# Electron affinity and ionisation energy of films with (110) faces

For 13 films with (110) faces, the electron affinity and ionisation energy are given in the following table. The values were obtained from calculations with HSE06 in VASP. The structures were not relaxed in these calculations. They had already been relaxed with PBE.

| crystal | crystal structure | film | electron affinity (eV) | ionisation energy (eV) |
|---|---|---|---|---|
| CsH(110) | CsCl type | 16.3 Å | 0.8 | 3.47 |
| LiCdAs(110) | half-Heusler | 4.5 Å | 3.0 | 4.70 |
| InSb(110) | zinc blende | 11.7 Å | 3.8 | 4.91 |
| Si(110) | diamond | 5.8 Å, H-capped | 3.1 | 5.32 |
| HgTe(110) | zinc blende | 9.4 Å | 4.2 | 5.41 |
| Li2S(110) | antifluorite | 6.1 Å | 1.9 | 6.05 |
| AlP(110) | zinc blende | 9.7 Å | 4.5 | 6.22 |
| CdSe(110) | zinc blende | 10.9 Å | 4.2 | 6.26 |
| GaN(110) | zinc blende | 4.8 Å | 4.0 | 6.32 |
| GeSe2(110) | I-42d | 8.5 Å | 4.4 | 6.81 |
| LiBiI4(110) | Imma | 12.5 Å | 4.2 | 6.93 |
| Mg2As2O7(110) | C2/m | 15.5 Å | 4.0 | 8.92 |
| GeSnO4(110) | I4_1md | 9.4 Å | 6.1 | 9.32 |

- A larger electron affinity mostly goes with a higher ionisation energy in this table, but not in every case.
- Not all crystals follow the trend, as AlP(110) and Mg2As2O7(110) show. The electron affinity is larger for AlP(110) (4.5 eV versus 4.0 eV), but the ionisation energy of AlP(110), 6.22 eV, is lower than that of Mg2As2O7(110), 8.92 eV.
- Another exception is seen when InSb(110) is compared with Li2S(110). Although the electron affinity of InSb(110) is larger (3.8 eV versus 1.9 eV), the ionisation energy of InSb(110) is lower, with 4.91 eV against 6.05 eV.
- The highest ionisation energy in the table is found for GeSnO4(110) (9.32 eV), and the lowest ionisation energy for CsH(110) (3.47 eV).